Calculated mean nearest-neighbour distance and surface energy of films that contain gallium

Calculations with SevenNet-0 in SevenNet 0.13.0 supplied the mean nearest-neighbour distance and surface energy shown below for 11 films that contain gallium.

```
crystal,crystal structure,film,mean nearest-neighbour distance (Å),surface energy (J/m²)
GaTlSe2(100),I4/mcm,4.0 Å,2.6734,0.129
GaHg2PtPb2(11-20),R-3m,4.7 Å,2.7496,0.261
GaIn4Bi3As2(100),I-4m2,6.9 Å,2.7365,0.288
Ga5Sb4As(100),Imm2,4.3 Å,2.5644,0.301
Ga3SbAs2(11-20),P3m1,8.3 Å,2.4929,0.433
ScGaHgO4(11-20),R3m,6.7 Å,1.9604,0.500
GaIn2P3(100),I-4m2,8.1 Å,2.4558,0.552
Al3Ga2As5(100),Imm2,6.1 Å,2.4387,0.578
GaP(11-20),wurtzite,5.7 Å,2.3474,0.654
Ga2O3(001),C2/m,11.3 Å,1.8702,0.971
AlGaO3(11-20),R-3,9.9 Å,1.8650,1.427
```

There is a general tendency for the mean nearest-neighbour distance to be smaller in crystals with a higher surface energy. The tendency does not hold for Al3Ga2As5(100) and ScGaHgO4(11-20). With a surface energy of 0.578 J/m², Al3Ga2As5(100) exceeds ScGaHgO4(11-20) (0.500 J/m²), while its mean nearest-neighbour distance of 2.4387 Å is larger than the 1.9604 Å of ScGaHgO4(11-20). The mean nearest-neighbour distance is largest for GaHg2PtPb2(11-20) and smallest for AlGaO3(11-20), the two values being 2.7496 Å and 1.8650 Å.